Here are minimum direct gap, mean nearest-neighbour distance and effective hole mass of 10 crystals of space group Fm-3m that contain bromine. Every number comes from an r2SCAN calculation in VASP 6.6.1.

| crystal | minimum direct gap (eV) | mean nearest-neighbour distance (Å) | hole mass (mₑ) |
|---|---|---|---|
| Tl3SbBr6 | 1.1 | 3.075 | 0.10 |
| Cs2SnPbBr6 | 1.3 | 3.167 | 0.12 |
| Li2AgSbBr6 | 2.2 | 2.991 | 0.32 |
| Na2AgSbBr6 | 2.2 | 2.997 | 0.32 |
| K2AgSbBr6 | 2.2 | 3.011 | 0.33 |
| Rb2AgSbBr6 | 2.2 | 3.022 | 0.34 |
| Cs2AgSbBr6 | 2.2 | 3.037 | 0.36 |
| YAg3Br6 | 1.2 | 2.966 | 0.65 |
| K2TeBr6 | 2.4 | 2.951 | 1.49 |
| Cs2TeBr6 | 2.5 | 2.986 | 1.72 |

There is an inverse tendency between effective hole mass and mean nearest-neighbour distance. Where the effective hole mass is larger, the mean nearest-neighbour distance is mostly smaller. Compare Cs2AgSbBr6 with Li2AgSbBr6: effective hole mass 0.36 mₑ against 0.32 mₑ, so Cs2AgSbBr6 has the larger effective hole mass. Its mean nearest-neighbour distance, 3.037 Å, is still larger than the 2.991 Å of Li2AgSbBr6. The largest mean nearest-neighbour distance in the table belongs to Cs2SnPbBr6 (3.167 Å), the smallest to K2TeBr6 (2.951 Å).